### Ionisation energy and surface energy of films with (10-11) faces: calculated values

Using the unnamed code with HSE06, I calculated the ionisation energy and surface energy of 10 films with (10-11) faces, and these are the values.

| crystal | crystal structure | film | ionisation energy (eV) | surface energy (J/m²) |
|---|---|---|---|---|
| MgGeO3(10-11) | R-3 | 12.3 Å | 7.1 | 1.691 |
| ZnGeO3(10-11) | R-3 | 16.5 Å | 8.1 | 1.395 |
| CaSnO3(10-11) | R-3 | 9.1 Å | 6.0 | 1.345 |
| GeO2(10-11) | P3_121 | 3.4 Å | 7.9 | 1.328 |
| TiZnO3(10-11) | R-3 | 12.5 Å | 7.8 | 1.105 |
| MgZn2N2(10-11) | P-3m1 | 12.8 Å | 4.3 | 1.046 |
| Hf2CN4(10-11) | P-3m1 | 14.2 Å | 6.2 | 0.964 |
| CoAs2O6(10-11) | P-31m | 12.1 Å | 8.4 | 0.941 |
| SrTa2O6(10-11) | P-31m | 10.4 Å | 8.2 | 0.709 |
| SrMg2As2(10-11) | P-3m1 | 13.5 Å | 4.2 | 0.522 |

The surface energy and the ionisation energy do not appear to be related in any clear way here. At the top of the range in ionisation energy is CoAs2O6(10-11) with 8.4 eV, at the bottom SrMg2As2(10-11) with 4.2 eV.